For 9 crystals that contain lithium, the band gaps given here were calculated with r2SCAN, using VASP. The structural parameters on which these values rest were obtained in an earlier relaxation with PBEsol. The mean atomic mass in the table is not a result of the calculations but follows directly from the chemical formula.

```
crystal,structure,band gap (eV),mean atomic mass (u)
LiHg,R-3m,0.00,103.77
LiFeSe2,P6_3mc,0.52,55.18
LiGaSeS,Cm,0.60,46.92
LiZr2BiS6,Pmm2,1.43,59.07
LiTl2BiCl6,P4/mmm,1.91,83.74
LiInO2,R-3m,3.01,38.44
LiC,Immm,3.69,9.48
Li8ZrO6,R-3,5.58,16.18
LiAlSi2O6,C2/c,6.36,18.61
```

With 6.36 eV, LiAlSi2O6 shows the largest band gap of the set, while LiHg, with 0.00 eV, shows the smallest. A tendency can be seen for the mean atomic mass to be lower in those crystals whose band gap is larger. The tendency does not hold for LiTl2BiCl6 and LiFeSe2. With a band gap of 1.91 eV, LiTl2BiCl6 exceeds LiFeSe2 (0.52 eV) in this respect, but its mean atomic mass of 83.74 u is higher than that of LiFeSe2, which is 55.18 u. Separating the 3 crystals that contain oxygen from the others gives mean band gap values of 4.98 eV and 1.36 eV respectively.